A table of films with (11-20) faces that contain arsenic with their electron affinity and ionisation energy

The table below listed the electron affinity and ionisation energy of 10 films with (11-20) faces that contain arsenic, all calculated with PBE in SIESTA. The calculations started from structures that had been relaxed with PBEsol.

| crystal | crystal structure | film | electron affinity (eV) | ionisation energy (eV) |
|---|---|---|---|---|
| AlGaIn3As5(11-20) | R3m | 4.2 Å | 3.4 | 5.127 |
| In3Sb2As(11-20) | P3m1 | 4.5 Å | 3.4 | 4.768 |
| AlAs(11-20) | wurtzite | 8.0 Å | 3.7 | 5.430 |
| AlIn2Sb2As(11-20) | P3m1 | 8.8 Å | 3.7 | 4.663 |
| Ga3SbAsP(11-20) | P3m1 | 8.1 Å | 3.8 | 4.770 |
| Al2Ga4SbAsP4(11-20) | – | 8 Å, As at the surface | 4.0 | 5.019 |
| Ga3As2P(11-20) | P3m1 | 9.9 Å | 4.1 | 4.922 |
| AlGaAsP(11-20) | – | 8 Å, P at the surface | 4.1 | 5.295 |
| AlInAs2(11-20) | R3m | 10.4 Å | 4.1 | 4.995 |
| GaAl3As4(11-20) | P-3m1 | 5.6 Å | 4.9 | 5.013 |

The highest ionisation energy in the table belonged to AlAs(11-20), at 5.430 eV, while AlIn2Sb2As(11-20) had the lowest ionisation energy, at 4.663 eV. In this table, the electron affinity and the ionisation energy showed no clear relation to each other. The 4 crystals that contain antimony had a mean ionisation energy of 4.805 eV, against 5.130 eV for the rest.